# Density, lattice parameter a and band gap for a set of crystals of space group P-4m2 that contain tellurium

Listed: density, lattice parameter a and band gap of 12 crystals of space group P-4m2 that contain tellurium, computed with PBEsol in the unnamed code.

\begin{tabular}{lrrr}
\hline
crystal & density (g/cm³) & a (Å) & band gap (eV) \\
\hline
Hf2SiGeTe2 & 9.355 & 3.6925 & 0.000 \\
Ni2TeSe & 6.742 & 3.9021 & 0.000 \\
ZnBeTe2 & 5.502 & 4.1154 & 1.618 \\
Zn6Te4SeS & 5.524 & 4.1695 & 1.027 \\
Zn3CdTe4 & 5.785 & 4.3550 & 1.007 \\
InCuTe2 & 6.078 & 4.3825 & 0.000 \\
Bi2TeCl2O & 7.132 & 4.3826 & 0.297 \\
ZnCdTe2 & 5.815 & 4.4254 & 0.828 \\
Cd2TeSe & 5.768 & 4.4500 & 0.403 \\
Mg4Te3Se & 3.694 & 4.4767 & 2.111 \\
HgCdTe2 & 6.867 & 4.6035 & 0.000 \\
CdHg3Te4 & 7.378 & 4.6179 & 0.000 \\
\hline
\end{tabular}

Of all entries, CdHg3Te4 has the largest lattice parameter a (4.6179 Å) and Hf2SiGeTe2 the smallest (3.6925 Å). No clear relation between the lattice parameter a and the band gap is seen in this table. A close match in lattice parameter a is found for Cd2TeSe and Mg4Te3Se, at 4.4500 Å and 4.4767 Å. In band gap they are clearly apart, at 0.403 eV and 2.111 eV.